Using SIESTA at the PBEsol+D3(BJ) level, I obtained the density and lattice parameter a of 11 crystals of space group I-4m2 that contain arsenic, as listed below. I did not calculate the mean atomic mass. It is fixed by the chemical formula alone.

```
crystal      mean atomic mass (u)  density (g/cm³)   a (Å)
Al4GaAs3P2                  46.44              3.6  3.9442
Al3Ga2As5                   59.50              4.4  4.0072
Al4GaAs3N2                  43.04              4.2  3.6977
Al4GaSb2As3                 64.59              4.3  4.1437
Al5As2P3                    37.77              3.0  3.9157
Ga3Sb2As                    87.94              5.6  4.2092
Al3Sb2As                    66.56              4.2  4.2287
AlGa2SbAs2                  73.01              5.0  4.1155
In3Sb2As                   110.48              5.8  4.4935
AlGa2As2P                   57.87              4.4  3.9449
Al2BAs3                     48.26              4.1  3.7531
```

The lattice parameter a ranges from 3.6977 Å for Al4GaAs3N2 up to 4.4935 Å for In3Sb2As. Crystals with a larger lattice parameter a mostly have a higher mean atomic mass as well. Not every pair follows this. For Al4GaAs3P2 the lattice parameter a is 3.9442 Å and for Al2BAs3 it is 3.7531 Å, so Al4GaAs3P2 has the larger lattice parameter a, yet the mean atomic mass of Al4GaAs3P2, 46.44 u, is lower than that of Al2BAs3, 48.26 u. Averaged over the 5 crystals that contain antimony, the lattice parameter a is 4.2381 Å. The remaining crystals average 3.8771 Å.